## Crystals of space group P4/mmm: volume per atom and density of states near the Fermi level

Below are the volume per atom and density of states near the Fermi level of 14 crystals of space group P4/mmm. They were calculated with r2SCAN. The program was VASP 6.6.1.

| crystal | volume per atom (Å³) | DOS within 0.2 eV of the Fermi level (states/eV per atom) |
|---|---|---|
| Ba2NbPbO6 | 15.70 | 0.1 |
| Ca2TaFeO6 | 12.23 | 0.1 |
| GaNi5P | 11.25 | 0.2 |
| YGa5Co | 16.90 | 0.3 |
| ZnNiCu2 | 11.55 | 0.3 |
| Sr2NbSnO6 | 13.40 | 0.3 |
| ZrTiN2 | 10.95 | 0.4 |
| Al2CoCu | 12.05 | 0.4 |
| Al5RuW2 | 14.77 | 0.5 |
| NbCo2Ir | 12.86 | 0.7 |
| Ta3As5 | 17.02 | 0.7 |
| MnCoPd6 | 14.57 | 0.8 |
| RuMo | 14.77 | 0.9 |
| ZnNiRu2 | 12.83 | 1.2 |

Knowing the volume per atom of a crystal here says little about its density of states near the Fermi level. The 3 crystals that contain ruthenium have a mean density of states near the Fermi level of 0.9 states/eV per atom. The remaining crystals have a mean of 0.4 states/eV per atom.

A calculated result does not prove that a crystal can be made. Some of these crystals exist only on paper.